**Films with (001) faces that contain oxygen: mean nearest-neighbour distance, ionisation energy and surface energy**

This table holds calculated values of the mean nearest-neighbour distance, ionisation energy and surface energy for 9 films with (001) faces that contain oxygen. The calculations were done in VASP at the r2SCAN level.

```
crystal       crystal structure    film  mean nearest-neighbour distance (Å)  ionisation energy (eV)  surface energy (J/m²)
CsReO4(001)            I4_1/amd  11.0 Å                                1.965                   7.724                   0.15
Ba2HfO4(001)             I4/mmm  13.3 Å                                2.269                   3.812                   0.57
PbO2(001)                rutile   3.4 Å                                2.081                   8.216                   0.90
YNbO4(001)                 P2/c   5.3 Å                                1.924                   7.554                   0.99
GeO2(001)                rutile   5.8 Å                                1.791                   8.536                   1.40
HfSnO4(001)              P2_1/c  10.7 Å                                2.009                   6.971                   1.63
Ta2O5(001)                 C2/c  10.7 Å                                1.863                   8.720                   1.76
TaNO(001)                P2_1/c   7.7 Å                                1.944                   7.114                   1.80
ScTaO4(001)                P2_1  10.3 Å                                1.992                   4.662                   1.94
```

There is a general tendency for the ionisation energy to be lower in crystals whose mean nearest-neighbour distance is larger. Not every pair follows this. Although PbO2(001) has a larger mean nearest-neighbour distance than TaNO(001) (2.081 Å against 1.944 Å), its ionisation energy is higher (8.216 eV against 7.114 eV). The mean nearest-neighbour distance of HfSnO4(001) (2.009 Å) is close to that of ScTaO4(001) (1.992 Å). Their ionisation energy, however, is quite different, 6.971 eV for HfSnO4(001) and 4.662 eV for ScTaO4(001).